For 13 films with (110) faces, electron affinity, band gap and ionisation energy were calculated with rSCAN using VASP. The results are given below. Structures used here come from an earlier relaxation with PBE.

```
crystal        crystal structure                    film  electron affinity (eV)  band gap (eV)  ionisation energy (eV)
CdS(110)             zinc blende                  10.5 Å                   4.397           1.91                    6.31
TiSnS4(110)                 Imma                  10.2 Å                   5.526           1.06                    6.58
AlSb(110)            zinc blende                  11.0 Å                   4.338           0.79                    5.13
MgTe(110)            zinc blende                   6.9 Å                   3.332           2.65                    5.98
PbSe(110)              rock salt                   8.8 Å                   3.554           1.40                    4.95
Na2BrF(110)               P4/mmm                   5.6 Å                   1.846           5.49                    7.33
Na2Se(110)          antifluorite                  19.4 Å                   2.510           2.36                    4.87
Al5As3P2(110)                  –  10 Å, P at the surface                   4.603           1.12                    5.73
BeSiN2(110)                I-42d                   5.8 Å                   3.138           3.43                    6.57
CsI(110)               CsCl type                  16.5 Å                   1.286           3.94                    5.23
C(110)                   diamond         8.8 Å, H-capped                   0.725           2.50                    3.23
AgGaS2(110)                I-42d                   4.1 Å                   3.868           2.76                    6.63
Ba2Te3(110)               I4_1md                   9.4 Å                   3.465           1.14                    4.61
```

Where the band gap is larger, the electron affinity is usually smaller. BeSiN2(110) and C(110) do not follow this tendency. BeSiN2(110) has the larger band gap (3.43 eV against 2.50 eV), but its electron affinity is larger (3.138 eV against 0.725 eV). The mean electron affinity is 4.597 eV among the 3 crystals that contain sulfur and 2.880 eV among the rest.